## Comparison of band gap, longitudinal speed of sound and Young's modulus across crystals that contain antimony

Listed below are 11 crystals that contain antimony with their band gap, longitudinal speed of sound and Young's modulus. All values were computed with r2SCAN using GPAW 26.7.0.

```
crystal         structure  band gap (eV)  longitudinal speed of sound (km/s)  Young's modulus (GPa)
Mg3Sb          Cu3Au type           0.00                                4.56                  55.73
CdSnSb2             I-42d           0.00                                3.51                  52.66
GaIn2Sb2As           Imm2           0.00                                3.96                  70.30
YSb             rock salt           0.00                                4.48                  99.56
Ga2InSb2P           I-4m2           0.30                                4.38                  82.43
LuNiSb       half-Heusler           0.31                                4.50                 169.75
Ga2SbP              P-4m2           0.55                                5.03                 106.90
LiLuRhSb            F-43m           0.74                                4.35                 141.47
Al2Ga2SbAs3          Cmm2           0.85                                5.23                 105.03
Al3GaSb4               Pm           0.92                                4.68                  82.00
LiScRhSb            F-43m           0.98                                5.27                 150.17
```

Where the band gap is larger, the longitudinal speed of sound is mostly higher too. The trend does not hold for LiLuRhSb against Mg3Sb. Although LiLuRhSb has a larger band gap, 0.74 eV compared with 0.00 eV, its longitudinal speed of sound of 4.35 km/s is lower than the 4.56 km/s of Mg3Sb. LiScRhSb shows the highest longitudinal speed of sound of the set, 5.27 km/s, and CdSnSb2 the lowest, 3.51 km/s.